Calculated values of the substitution energy and density of states near the Fermi level are reported here for 10 point defects in crystals that contain oxygen. All calculations were carried out in the unnamed code at the r2SCAN level.

```
crystal	crystal structure	defect	substitution energy (eV)	DOS within 0.4 eV of the Fermi level (states/eV per atom)
CaCu2O3	Pmmn	Cl-doped, cell of 48 atoms	2.1	0.261
Ti4O5	I4/m	N-doped, cell of 36 atoms	1.5	0.398
Ti2O	CdI2 type	N-doped, cell of 27 atoms	1.5	0.362
MgCu2O3	Pmmn	N-doped, cell of 48 atoms	3.8	0.321
Ag5Pb2O6	P-31m	In-doped, cell of 26 atoms	-1.5	0.060
CoPtO2	R-3m	Zn-doped, cell of 28 atoms	0.3	0.260
VO2	P4_2/mnm	Rh-doped, cell of 24 atoms	4.7	0.339
Ba2TiNbO6	P4/mmm	F-doped, cell of 30 atoms	-0.3	0.259
CdO	rock salt	Ga-doped, cell of 32 atoms	-1.0	0.037
RuO2	Pa-3	N-doped, cell of 48 atoms	2.7	0.537
```

Crystals with a higher substitution energy tend to have a higher density of states near the Fermi level as well. One exception is given by N-doped MgCu2O3, whose substitution energy (3.8 eV) is higher than that of N-doped Ti4O5 (1.5 eV) while its density of states near the Fermi level (0.321 states/eV per atom) is lower than that of N-doped Ti4O5 (0.398 states/eV per atom). The defects are taken as neutral, and their energies refer to atoms exchanged with the pure elements.